**Crystals that contain lithium: elastic constant C12 and elastic constant C44**

What this table holds is the elastic constant C12 and elastic constant C44 of 13 crystals that contain lithium. None of it is measured: every value comes from MACE-MPA-0+D3(BJ) calculations run in MACE.

```
crystal	C12 (GPa)	C44 (GPa)
Li2NbVO6 (R-3)	71.1	95.2
LiBiO3 (R-3c)	87.2	55.1
Li8SnO6 (P6_3cm)	62.0	52.4
LiCoO2 (R-3m)	139.3	44.5
LiNbO3 (R3c)	62.4	42.8
LiGaSe2 (I-42d)	28.1	29.8
LiMg2AlSe4 (I-42m)	36.8	27.6
LiScO2 (P4_12_12)	69.1	27.0
Li2TaSbO6 (R3)	84.3	20.8
SrLi4N2 (I4_1/amd)	13.8	15.1
Li2HgSiTe4 (I-42m)	26.7	11.6
Rb2LiFeF6 (P-3m1)	15.9	4.6
NaLiTaNbSe6 (R3)	32.8	0.7
```

Of all the crystals here, the elastic constant C12 is highest for LiCoO2 (139.3 GPa) and lowest for SrLi4N2 (13.8 GPa). The elastic constant C44 and the elastic constant C12 go the same way on the whole, in that the higher the one, the higher the other, as a rule rather than without fail. The tendency does not hold for every pair. Li8SnO6 has the higher elastic constant C44 (52.4 GPa against 20.8 GPa for Li2TaSbO6), yet its elastic constant C12 of 62.0 GPa is lower than that of Li2TaSbO6, at 84.3 GPa. Another exception shows up when you put Li2NbVO6 next to LiCoO2. The elastic constant C44 of Li2NbVO6 is higher, 95.2 GPa to 44.5 GPa, while its elastic constant C12 is lower, 71.1 GPa to 139.3 GPa.